## Elastic constant C12, Poisson's ratio, formation energy and elastic constant C11 calculated for crystals of space group R3

The elastic constant C12, Poisson's ratio, formation energy and elastic constant C11 of 9 crystals of space group R3, calculated at the PBEsol level with VASP 6.6.1, are listed in the table.

| crystal | C12 (GPa) | Poisson's ratio | formation energy (eV/atom) | C11 (GPa) |
|---|---|---|---|---|
| Mg2TiSiO6 | 153.10 | 0.2684 | −2.945 | 373 |
| Mg2TiGeO6 | 144.13 | 0.2811 | −2.648 | 334 |
| Mg2TiSnO6 | 132.19 | 0.2855 | −2.613 | 298 |
| ZrCdAu6Se6 | 12.36 | 0.2860 | −0.245 | 21 |
| MgZnGeSnO6 | 140.24 | 0.3022 | −1.936 | 322 |
| LuYSc2O6 | 149.69 | 0.3077 | −3.558 | 299 |
| Sc2SnPbO6 | 129.47 | 0.3218 | −2.518 | 255 |
| AlGa3S6 | 80.39 | 0.3303 | −0.700 | 163 |
| Ag3SCl | 60.25 | 0.3913 | −0.184 | 89 |

The highest Poisson's ratio is found for Ag3SCl (0.3913), the lowest for Mg2TiSiO6 (0.2684). In most cases, the Poisson's ratio is lower where the elastic constant C11 is higher. One counterexample is found in Sc2SnPbO6, whose elastic constant C11 is higher than that of ZrCdAu6Se6 (255 GPa against 21 GPa) while its Poisson's ratio is higher (0.3218 against 0.2860). Another deviation is observed for MgZnGeSnO6 relative to Mg2TiSnO6. The elastic constant C11 of MgZnGeSnO6 is higher, at 322 GPa compared with 298 GPa, whereas its Poisson's ratio is higher, at 0.3022 compared with 0.2855. The mean Poisson's ratio is 0.2783 for the 3 members that contain titanium and 0.3232 for the remainder of the set.